Here we consider 6 crystals of space group Pmma and report their formation energy, lattice parameter b and lattice parameter c, which were calculated at the PBEsol level with the unnamed code.

| crystal | formation energy (eV/atom) | b (Å) | c (Å) |
|---|---|---|---|
| Ni2PtRu3 | 0.1563 | 3.75 | 11.008 |
| Mn3Ni2Pt | −0.0190 | 3.25 | 11.822 |
| Fe3Ni2Pt | −0.0987 | 3.62 | 10.647 |
| ZrSnO4 | −2.5908 | 3.23 | 13.623 |
| Zr2TiSnO8 | −2.9070 | 3.16 | 13.480 |
| ZrTiO4 | −3.2194 | 3.11 | 13.329 |

In most cases, a crystal with a larger lattice parameter b than another also has a higher formation energy. Not every pair follows this pattern. Although Fe3Ni2Pt has a larger lattice parameter b than Mn3Ni2Pt, 3.62 Å versus 3.25 Å, its formation energy of −0.0987 eV/atom is lower than that of Mn3Ni2Pt, which is −0.0190 eV/atom. Averaged over the 3 crystals that contain oxygen, the formation energy is −2.9057 eV/atom, while the remaining crystals average 0.0129 eV/atom. The highest formation energy in the table belongs to Ni2PtRu3 (0.1563 eV/atom), and the lowest to ZrTiO4 (−3.2194 eV/atom). Although the lattice parameter b of Mn3Ni2Pt (3.25 Å) is close to that of ZrSnO4 (3.23 Å), the formation energy is quite different: −0.0190 eV/atom for Mn3Ni2Pt against −2.5908 eV/atom for ZrSnO4.